# Results for crystals that contain silicon: Fermi velocity and density of states at the Fermi level

We calculated the Fermi velocity and density of states at the Fermi level of 6 crystals that contain silicon with LAK, running VASP, and the values are set out in the table below. The crystal structures had been relaxed beforehand with PBE.

```json
[
  {"crystal": "TiVSi2", "structure": "Cmmm", "mean Fermi velocity (×10⁵ m/s)": 3.9, "DOS at the Fermi level (states/eV per atom)": 0.58},
  {"crystal": "ZrSiGeC", "structure": "R3m", "mean Fermi velocity (×10⁵ m/s)": 4.0, "DOS at the Fermi level (states/eV per atom)": 0.26},
  {"crystal": "NbSiGeC", "structure": "R3m", "mean Fermi velocity (×10⁵ m/s)": 5.0, "DOS at the Fermi level (states/eV per atom)": 0.45},
  {"crystal": "VMoSi2", "structure": "Cmmm", "mean Fermi velocity (×10⁵ m/s)": 5.3, "DOS at the Fermi level (states/eV per atom)": 0.68},
  {"crystal": "NbVSi2", "structure": "Cmmm", "mean Fermi velocity (×10⁵ m/s)": 5.4, "DOS at the Fermi level (states/eV per atom)": 0.59},
  {"crystal": "TaSiGeC", "structure": "R3m", "mean Fermi velocity (×10⁵ m/s)": 6.4, "DOS at the Fermi level (states/eV per atom)": 0.32}
]
```

The Fermi velocity and the density of states at the Fermi level did not show any clear connection here. The values of the density of states at the Fermi level spanned the range between ZrSiGeC, with 0.26 states/eV per atom, and VMoSi2, with 0.68 states/eV per atom. The mean density of states at the Fermi level was 0.34 states/eV per atom for the 3 crystals that contain germanium and 0.62 states/eV per atom for the others.